Table of distance to the site's neighbours, substitution energy, change in volume per atom and density of states near the Fermi level for boron-doped crystals that contain carbon

For 10 boron-doped crystals that contain carbon, the distance to the site's neighbours, substitution energy, change in volume per atom and density of states near the Fermi level were calculated at the PBE level using Quantum ESPRESSO 7.5. The results are collected in the following table.

```json
[
  {"crystal": "Si5C", "crystal structure": "P3m1", "defect": "B-doped, cell of 24 atoms", "mean distance to neighbours (Å)": 2.007, "substitution energy (eV)": -0.570, "change in volume (%)": -4.963, "DOS within 0.4 eV of the Fermi level (states/eV per atom)": 0.11},
  {"crystal": "Ge3C", "crystal structure": "P3m1", "defect": "B-doped, cell of 36 atoms", "mean distance to neighbours (Å)": 2.167, "substitution energy (eV)": -1.808, "change in volume (%)": -0.095, "DOS within 0.4 eV of the Fermi level (states/eV per atom)": 0.17},
  {"crystal": "HfC", "crystal structure": "rock salt", "defect": "B-doped, cell of 32 atoms", "mean distance to neighbours (Å)": 2.364, "substitution energy (eV)": 1.258, "change in volume (%)": 0.640, "DOS within 0.4 eV of the Fermi level (states/eV per atom)": 0.17},
  {"crystal": "TaNbC2", "crystal structure": "P-6m2", "defect": "B-doped, cell of 32 atoms", "mean distance to neighbours (Å)": 2.339, "substitution energy (eV)": 0.399, "change in volume (%)": 0.629, "DOS within 0.4 eV of the Fermi level (states/eV per atom)": 0.25},
  {"crystal": "NbMoCN", "crystal structure": "P6_3mc", "defect": "B-doped, cell of 32 atoms", "mean distance to neighbours (Å)": 2.247, "substitution energy (eV)": 0.529, "change in volume (%)": 0.660, "DOS within 0.4 eV of the Fermi level (states/eV per atom)": 0.31},
  {"crystal": "TiNbC2", "crystal structure": "R-3m", "defect": "B-doped, cell of 28 atoms", "mean distance to neighbours (Å)": 2.243, "substitution energy (eV)": 0.466, "change in volume (%)": 0.664, "DOS within 0.4 eV of the Fermi level (states/eV per atom)": 0.31},
  {"crystal": "TaC", "crystal structure": "zinc blende", "defect": "B-doped, cell of 32 atoms", "mean distance to neighbours (Å)": 2.154, "substitution energy (eV)": 1.129, "change in volume (%)": 0.632, "DOS within 0.4 eV of the Fermi level (states/eV per atom)": 0.37},
  {"crystal": "NbC", "crystal structure": "I4/mmm", "defect": "B-doped, +1.6% biaxial strain in the (001) plane, cell of 32 atoms", "mean distance to neighbours (Å)": 2.282, "substitution energy (eV)": 0.071, "change in volume (%)": 0.147, "DOS within 0.4 eV of the Fermi level (states/eV per atom)": 0.39},
  {"crystal": "HfMoC", "crystal structure": "P3m1", "defect": "B-doped, cell of 27 atoms", "mean distance to neighbours (Å)": 2.253, "substitution energy (eV)": 0.632, "change in volume (%)": 0.489, "DOS within 0.4 eV of the Fermi level (states/eV per atom)": 0.66},
  {"crystal": "V3CN2", "crystal structure": "P-3m1", "defect": "B-doped, cell of 24 atoms", "mean distance to neighbours (Å)": 2.096, "substitution energy (eV)": 0.314, "change in volume (%)": 0.608, "DOS within 0.4 eV of the Fermi level (states/eV per atom)": 0.71}
]
```

The density of states near the Fermi level is highest for B-doped V3CN2 and lowest for B-doped Si5C, at 0.71 states/eV per atom and 0.11 states/eV per atom respectively. Knowing the density of states near the Fermi level of a crystal in this table says little about its substitution energy.